## Calculated densities of states near the Fermi level, crystals that contain platinum

For 11 crystals that contain platinum, the densities of states near the Fermi level were calculated with PBEsol in CP2K and collected in the table below. The crystal structures had been relaxed with PBE before these calculations. The mean atomic mass was worked out from the formula and was not part of the computed results.

| crystal | structure | DOS within 0.2 eV of the Fermi level (states/eV per atom) | mean atomic mass (u) |
|---|---|---|---|
| AuPt3 | Cu3Au type | 1.11 | 195.55 |
| Al2Co2Pt | I4/mmm | 0.83 | 73.38 |
| TiPt3Si4 | Pm | 0.57 | 93.18 |
| Al3Cu3Pt2 | P-6m2 | 0.45 | 82.72 |
| Zn3Pt3Sn2 | Pmm2 | 0.35 | 127.35 |
| Ni3PtSi3Ge | Pm | 0.31 | 66.01 |
| NiPtSi2 | Pmn2_1 | 0.28 | 77.49 |
| Ni2PdPtSi4 | Pm | 0.27 | 66.40 |
| PdPtSiGe | P2_1 | 0.26 | 100.55 |
| Pt3IrSi4 | Pm | 0.24 | 111.22 |
| PdPtIr2Si4 | Pm | 0.15 | 99.78 |

At the two ends of the range of density of states near the Fermi level stood AuPt3 with 1.11 states/eV per atom and PdPtIr2Si4 with 0.15 states/eV per atom. The mean atomic mass and the density of states near the Fermi level showed no clear relation in this table.